### Properties of point defects in crystals that contain manganese: maximum atomic spin moment, maximum shift of a host atom and defect formation energy

Calculations with r2SCAN, performed in the unnamed code, provide the maximum atomic spin moment, maximum shift of a host atom and defect formation energy of the 21 point defects in crystals that contain manganese shown below.

```
crystal	crystal structure	defect	max. spin moment of an atom (μB)	max. shift of a host atom (Å)	defect formation energy (eV)
MnInCu4	P6_3mc	Mn-on-In antisite, cell of 36 atoms	4.307	0.051	0.50
MnS	R-3m	H interstitial, cell of 29 atoms	4.295	0.206	2.02
MgMnCr4Se8	F-43m	Mg interstitial, cell of 29 atoms	4.287	1.886	0.23
MnPt5P	P4/mmm	N interstitial, cell of 29 atoms	4.271	0.130	2.81
MnCO3	R-3c	F interstitial, cell of 41 atoms	4.257	1.352	-0.75
MnPd5Si	P4/mmm	Mn-on-Si antisite, cell of 28 atoms	4.252	0.071	2.51
MnPd2	Pnma	Pd vacancy (site 2 of 2), cell of 23 atoms	4.194	0.082	0.97
BaMn2Sb2	I4/mmm	H interstitial, cell of 26 atoms	4.157	0.233	0.70
Rb2MnS2	Ibam	Mn vacancy, cell of 29 atoms	4.132	0.586	2.88
Li4Nb3Mn3Te2O16	Cm	Li vacancy (site 1 of 4), cell of 27 atoms	4.060	0.192	2.31
MnCr2O4	spinel	Cr vacancy, cell of 27 atoms	3.903	0.302	5.60
CaMn2Si4O12	C2	O vacancy (site 3 of 6), cell of 37 atoms	3.764	0.125	5.09
Mn2O3	Ia-3	O vacancy, cell of 39 atoms	3.750	0.235	3.65
MnZnNi6	P4/mmm	Ni-on-Mn antisite, cell of 32 atoms	3.588	0.040	0.94
ScMnAsO	P4/nmm	Sc interstitial, cell of 33 atoms	3.557	1.425	1.06
MnMoO4	P2/c	Mn-on-Mo antisite, cell of 24 atoms	3.491	0.315	-0.32
Mn6ZnGeN2	P4/mmm	Zn-on-Ge antisite, cell of 40 atoms	3.285	0.017	-0.52
MnNiHO3	Cmc2_1	Ni vacancy, cell of 23 atoms	3.284	0.461	2.52
MnHO2	P2_1/c	H vacancy, cell of 31 atoms	3.237	0.297	1.53
MnNiO3	R-3	O interstitial, cell of 41 atoms	2.426	0.682	3.04
MnHgO3	cubic perovskite	Hg-on-Mn antisite, cell of 40 atoms	2.423	0.106	9.23
```

Within this set, the maximum shift of a host atom does not follow the maximum atomic spin moment in any recognizable way. The largest maximum shift of a host atom belongs to the Mg interstitial in MgMnCr4Se8 (1.886 Å), the smallest to the Zn-on-Ge antisite in Mn6ZnGeN2 (0.017 Å).

All defects considered are neutral. Their energies are given for atoms exchanged with the pure elements.